### Gap between filled and empty levels and maximum atomic spin moment for a set of point defects in crystals that contain tellurium

The table below gives the gap between filled and empty levels and maximum atomic spin moment of 8 point defects in crystals that contain tellurium. All values were calculated with SCAN+rVV10 in VASP. We took the crystal structures from an earlier relaxation with r2SCAN.

| crystal | crystal structure | defect | gap between filled and empty levels (eV) | max. spin moment of an atom (μB) |
|---|---|---|---|---|
| Ga2Te5 | I4/m | Pb-doped, cell of 56 atoms | 0.11 | 0.1 |
| AlAgTe2 | I-42d | As-doped, cell of 32 atoms | 0.02 | 0.2 |
| Mg2AlAgTe4 | I-42m | Ti-doped, cell of 40 atoms | 0.79 | 1.0 |
| CrIn2TeO8 | Cmmm | F-doped, cell of 24 atoms | 0.27 | 2.8 |
| Zn4CdTeSe4 | R3m | Se vacancy (site 1 of 4), cell of 29 atoms | 0.02 | 0.0 |
| GaInTe2 | I4/mcm | Ni-doped, cell of 32 atoms | 0.27 | 1.1 |
| ZnAg2SiTe4 | I-4 | I-doped, cell of 40 atoms | 0.30 | 0.2 |
| ZnTe | zinc blende | Nb-doped, cell of 32 atoms | 0.00 | 1.9 |

The largest gap between filled and empty levels in the table belongs to Ti-doped Mg2AlAgTe4, at 0.79 eV. The smallest belongs to Nb-doped ZnTe, at 0.00 eV. For this set of crystals, the gap between filled and empty levels and the maximum atomic spin moment appear to vary independently of each other. The mean gap between filled and empty levels is 0.37 eV for the 3 crystals that contain silver and 0.13 eV for all others.